**Exercise on crystals that contain oxygen: band gap, density and mean nearest-neighbour distance**

For this exercise we calculated the band gap, density and mean nearest-neighbour distance of 14 crystals that contain oxygen with PBEsol, using CP2K 2026.2, and collected the results in the table. Band gaps from PBEsol tend to come out smaller than measured values.

```
crystal           band gap (eV)  density (g/cm³)  mean nearest-neighbour distance (Å)
VO (rock salt)            0.000              6.3                               2.0695
BaCuO2 (Pmma)             0.000              6.0                               2.1364
BaSrRuO4 (I4mm)           0.000              6.4                               2.1709
BaCdSO (Cmcm)             1.449              5.7                               2.4465
La2MgO4 (I4/mmm)          2.306              6.4                               2.1343
HfTiO4 (P-4m2)            2.360              7.9                               1.9731
HfTi3O8 (I-42m)           2.485              6.2                               1.9000
LuYV2O8 (I-4)             2.611              6.0                               1.8267
NaNbO3 (R3c)              2.621              4.5                               2.0052
LaScAl2O6 (R32)           3.798              5.4                               1.9655
SiGeO4 (P312)             3.938              2.7                               1.6563
SiO2 (Pa-3)               4.040              4.5                               1.8268
KCNO (R3m)                4.395              1.7                               1.6043
HfSiO4 (F222)             5.305              4.1                               1.7245
```

In most cases, the crystal with the larger mean nearest-neighbour distance has the smaller band gap. BaCdSO and VO go against this. The mean nearest-neighbour distance is larger for BaCdSO (2.4465 Å) than for VO (2.0695 Å), whereas the band gap of BaCdSO, 1.449 eV, is larger than that of VO, 0.000 eV. Split the table into the 3 crystals that contain barium and the rest. The mean band gap is 0.483 eV in the first group and 3.078 eV in the second.